Calculated band gap, density and mean nearest-neighbour distance for crystals of space group Cmc2_1 that contain oxygen

I ran PBE calculations in SIESTA for 6 crystals of space group Cmc2_1 that contain oxygen. The table gives their band gap, density and mean nearest-neighbour distance. PBE usually gives volumes slightly larger than measured. So its densities are slightly too low.

```
crystal  band gap (eV)  density (g/cm³)  mean nearest-neighbour distance (Å)
K2SiO3            3.87            2.499                               1.9883
Na2GeO3           2.80            3.165                               1.9650
Sc2TiO5           3.24            3.538                               1.9728
Sc2ZrO5           4.32            3.929                               2.0516
NaCuO2            0.83            3.939                               1.9858
Sc2HfO5           4.58            5.288                               2.0464
```

The largest band gap belongs to Sc2HfO5, with 4.58 eV. The smallest belongs to NaCuO2, with 0.83 eV. Crystals with a larger band gap mostly have a larger mean nearest-neighbour distance as well. It is a tendency, not a strict rule.

Na2GeO3 is one case that doesn't fit. Its band gap of 2.80 eV is larger than the 0.83 eV of NaCuO2. Its mean nearest-neighbour distance of 1.9650 Å is smaller than the 1.9858 Å of NaCuO2. Split the table by whether the crystals contain scandium. The 3 that do average 4.05 eV in band gap, the others 2.50 eV. Only one element changes along Sc2TiO5 3.24 eV, Sc2ZrO5 4.32 eV, Sc2HfO5 4.58 eV, going down a group. The band gap rises at each step.